The table below lists the density, mean nearest-neighbour distance and formation energy of 18 crystals that contain molybdenum. All values were calculated with MACE-MPA-0 in MACE.

| crystal | structure | density (g/cm³) | mean nearest-neighbour distance (Å) | formation energy (eV/atom) |
|---|---|---|---|---|
| HfTiMoN3 | Pm | 9.460 | 2.110 | −1.28 |
| Zr2TiMo2N5 | R-3m | 7.394 | 2.213 | −1.10 |
| TiMoN | Imma | 7.185 | 2.069 | −0.89 |
| HfTiMo2N2 | Pm | 9.705 | 2.094 | −0.85 |
| Nb2MoSi6 | C222 | 5.822 | 2.571 | −0.54 |
| TaMoB2 | R-3m | 10.624 | 2.255 | −0.47 |
| W2MoSi6 | C2/m | 8.621 | 2.610 | −0.41 |
| FeMo6Se8 | R-3 | 6.839 | 2.531 | −0.40 |
| VMo3Si4Ge4 | Imm2 | 7.240 | 2.605 | −0.30 |
| Ni2Pt2MoSi4 | P3m1 | 8.750 | 2.382 | −0.23 |
| VMoSiGe3 | Cm | 7.409 | 2.622 | −0.21 |
| Ta2WMoC4 | Pmm2 | 13.219 | 2.219 | −0.20 |
| NbWMo2Ge8 | Pmmm | 9.188 | 2.722 | −0.14 |
| TaW2Mo2 | I4/mmm | 15.090 | 2.747 | −0.08 |
| WMo | Cmme | 14.650 | 2.735 | −0.01 |
| NbMo3 | Pm-3n | 9.302 | 2.647 | 0.16 |
| FeMo | P4/mmm | 9.286 | 2.533 | 0.18 |
| W4Mo3 | I4mm | 14.926 | 2.666 | 0.36 |

- The mean nearest-neighbour distance and the formation energy tended to rise together: where the mean nearest-neighbour distance was larger, the formation energy was usually higher as well.
- This did not hold for Nb2MoSi6 and Ta2WMoC4. The mean nearest-neighbour distance of Nb2MoSi6, 2.571 Å, exceeded that of Ta2WMoC4, 2.219 Å, but the formation energy of Nb2MoSi6 was lower, at −0.54 eV/atom against −0.20 eV/atom.
- VMoSiGe3 and FeMo also departed from the tendency: the mean nearest-neighbour distance of VMoSiGe3 was larger (2.622 Å compared with 2.533 Å), but its formation energy (−0.21 eV/atom) was lower than the formation energy of FeMo (0.18 eV/atom).